This table gathers calculated values of density and volume per atom for 8 crystals that contain niobium. The calculations used RPBE and were run in VASP. The mean atomic mass comes from the formula alone and needs no calculation.

| crystal | density (g/cm³) | volume per atom (Å³) | mean atomic mass (u) |
|---|---|---|---|
| HfNbN2 (P4/mmm) | 10.8 | 11.53 | 74.9 |
| NbN (zinc blende) | 6.5 | 13.69 | 53.5 |
| TaNbC (P3m1) | 11.0 | 14.34 | 95.3 |
| Ti2TaNbAl8Ni4 (Fmm2) | 5.7 | 14.95 | 51.3 |
| NbW7 (C2/m) | 17.5 | 16.38 | 172.5 |
| Ta2NbGe6 (C222) | 9.8 | 16.81 | 99.0 |
| NbW (Cmmm) | 13.4 | 17.18 | 138.4 |
| TaNb (Cmmm) | 12.3 | 18.53 | 136.9 |

The mean atomic mass and the volume per atom broadly rise together: where the mean atomic mass is higher, the volume per atom is mostly larger. HfNbN2 and Ti2TaNbAl8Ni4 go against this trend: HfNbN2 has the higher mean atomic mass of the two (74.9 u against 51.3 u), yet its volume per atom is smaller (11.53 Å³ against 14.95 Å³). The volume per atom ranges from 11.53 Å³ for HfNbN2 to 18.53 Å³ for TaNb.